### Computed mean nearest-neighbour distance and minimum direct gap of films that contain tellurium

This table covers 11 films that contain tellurium. The mean nearest-neighbour distance and minimum direct gap shown for each were calculated with PBE, with GPAW 26.7.0 as the code.

```
crystal           crystal structure                    film  mean nearest-neighbour distance (Å)  minimum direct gap (eV)
Ba2Te3(110)                  I4_1md                   9.4 Å                                 3.17                    1.007
SnPbTeSe(11-20)                 R3m                   4.5 Å                                 2.85                    1.250
Rb2TeCl6(111)                 Fm-3m                  18.3 Å                                 2.80                    2.748
ZnHg2Te3(010)                  Imm2                  20.6 Å                                 2.73                    0.354
Li2Te(311)             antifluorite                  11.8 Å                                 2.69                    2.344
GeSnTeSe(11-20)                 R3m                   6.3 Å                                 2.66                    0.891
CdHgTeS(11-20)                  R3m                   6.7 Å                                 2.61                    1.206
PtTeSe(11-20)                 P-3m1                   3.9 Å                                 2.49                    0.595
Zn3TeSeS(11-20)                P3m1                   8.2 Å                                 2.40                    1.825
Zn2BeTeS2(010)                 Imm2                   3.9 Å                                 2.23                    1.862
Al4TeSeC2(11-20)                  –  7 Å, Se at the surface                                 2.07                    0.978
```

The largest minimum direct gap in the table belongs to Rb2TeCl6(111) (2.748 eV), and the smallest to ZnHg2Te3(010) (0.354 eV). For this set of crystals, knowing the minimum direct gap tells us little about the mean nearest-neighbour distance.